# Films that contain tellurium: ionisation energy and band gap

The table lists the ionisation energy and band gap of 10 films that contain tellurium, calculated with PBE in GPAW.

| crystal | crystal structure | film | ionisation energy (eV) | band gap (eV) |
|---|---|---|---|---|
| SnPb3Te3Se(110) | P4/mmm | 9.7 Å | 4.2 | 0.2 |
| SrPbTe2(11-20) | R-3m | 9.4 Å | 4.6 | 1.6 |
| Na4MgTe2Cl2(100) | I4/mmm | 5.9 Å | 4.7 | 2.0 |
| GaCuTe2(110) | I-42d | 8.6 Å | 4.8 | 0.9 |
| GaAuTeS(11-20) | R3m | 6.4 Å | 5.0 | 0.5 |
| AgSnTeSe(11-20) | R3m | 8.4 Å | 5.0 | 0.2 |
| LiGaTe2(11-20) | R3m | 19.8 Å | 5.1 | 0.3 |
| HgCdTe2(11-20) | R3m | 9.4 Å | 5.1 | 0.9 |
| SrCdGeTe4(100) | – | 13 Å, Te at the surface | 5.4 | 0.6 |
| Zn2Cd3TeSe4(010) | Cm | 6.5 Å | 5.6 | 1.5 |

Of the crystals in the table, Zn2Cd3TeSe4(010) has the highest ionisation energy (5.6 eV) and SnPb3Te3Se(110) the lowest ionisation energy (4.2 eV). Within this table, the band gap cannot be inferred from the ionisation energy. The two show no clear trend.